### Calculated maximum gap near the Fermi level and maximum atomic spin moment for point defects in crystals that contain oxygen

This report covers 6 point defects in crystals that contain oxygen. Their maximum gap near the Fermi level and maximum atomic spin moment were obtained from LDA calculations carried out with SIESTA 5.4.2. Before these calculations, the structures had already been relaxed with PBEsol.

| crystal | crystal structure | defect | max. gap near the Fermi level (eV) | max. spin moment of an atom (μB) |
|---|---|---|---|---|
| SiO2 | P3_121 | 5.56% N | 4.2 | 0.688 |
| ZrHfSi2O8 | I-4m2 | Si vacancy (site 1 of 2), cell of 35 atoms | 3.7 | 0.802 |
| GeO2 | P3_121 | In-doped, cell of 27 atoms | 2.8 | 0.258 |
| LiTaO3 | Cmcm | N-doped, cell of 30 atoms | 2.4 | 0.740 |
| Ba2SrTi3O9 | P4mm | O vacancy (site 4 of 6), cell of 29 atoms | 1.8 | 0.001 |
| ScAlGaInO6 | R3 | Pb-doped, cell of 40 atoms | 1.6 | 0.211 |

Among these crystals, the O vacancy in Ba2SrTi3O9 has the smallest maximum atomic spin moment, 0.001 μB, while the Si vacancy in ZrHfSi2O8 has the largest maximum atomic spin moment, 0.802 μB. The maximum atomic spin moment and the maximum gap near the Fermi level broadly move together here. Where the maximum atomic spin moment is larger, the maximum gap near the Fermi level is mostly larger too. An example that breaks the trend is the Si vacancy in ZrHfSi2O8, which has a larger maximum atomic spin moment than SiO2 with 5.56% N (0.802 μB and 0.688 μB) but a maximum gap near the Fermi level that is smaller (3.7 eV and 4.2 eV).